# Table of density, volume per atom and band gap for crystals that contain nitrogen

I ran LDA calculations in CP2K for 9 crystals that contain nitrogen, and the table gives their density, volume per atom and band gap. The mean atomic mass in the table is not a result of the calculations. It follows from the formula of each crystal.

```
crystal,structure,mean atomic mass (u),density (g/cm³),volume per atom (Å³),band gap (eV)
Ga3AlN4,Pm,37,5.5,10.957,2.5
In2AsN,R3m,80,6.3,20.877,0.0
YScN2,P4/mmm,40,5.4,12.515,0.0
GaAlN2,R-3m,31,6.0,8.670,2.2
ZrTiN2,C2/m,42,6.7,10.353,0.0
GaAlN2,Cmmm,31,4.6,11.163,3.0
SiPbN2F2,Cmmm,50,7.2,11.587,0.0
AlGaInN3,Imm2,42,5.8,12.080,1.3
AlIn2AsN2,Imm2,60,5.9,16.794,0.0
```

Of the crystals in the table, In2AsN has the largest volume per atom, at 20.877 Å³, and GaAlN2 (R-3m) has the smallest volume per atom, at 8.670 Å³. Where the volume per atom is larger, the mean atomic mass is mostly higher too. Against this trend, YScN2 has a mean atomic mass of 40 u, which is lower than the 50 u of SiPbN2F2, although its volume per atom of 12.515 Å³ is larger than the 11.587 Å³ of SiPbN2F2. Crystals that contain indium (3 of them) average 16.584 Å³ in volume per atom, while the others average 10.874 Å³.